### Table of minimum direct gaps for crystals that contain oxygen

Quantum ESPRESSO calculations at the PBE level provide the minimum direct gaps listed here for 11 crystals that contain oxygen. Structures used here come from an earlier relaxation with r2SCAN. The mean atomic mass is not a calculated result but follows from the formula.

| crystal | structure | minimum direct gap (eV) | mean atomic mass (u) |
|---|---|---|---|
| BaCaZr2O6 | P4/mmm | 3.57 | 45.6 |
| Sr3ZrHfTiO9 | Amm2 | 2.97 | 48.3 |
| HfTiPb2O6 | I4mm | 2.69 | 73.7 |
| HfSnO4 | I4_1md | 2.32 | 60.2 |
| ZrHfTi2O8 | C2/m | 2.19 | 41.1 |
| ZrTi2Pb3O9 | Cmmm | 2.15 | 63.5 |
| NaNbO3 | Cmcm | 1.88 | 32.8 |
| Ge2SnS2O4 | P1 | 1.84 | 43.6 |
| SnO2 | P6_3/mmc | 1.67 | 50.2 |
| In2O3 | R-3 | 1.25 | 55.5 |
| In2O3 | C2/m | 1.02 | 55.5 |

Minimum direct gap ranges from 1.02 eV for In2O3 (C2/m) to 3.57 eV for BaCaZr2O6. In these data, mean atomic mass and minimum direct gap do not appear to be related in any clear way.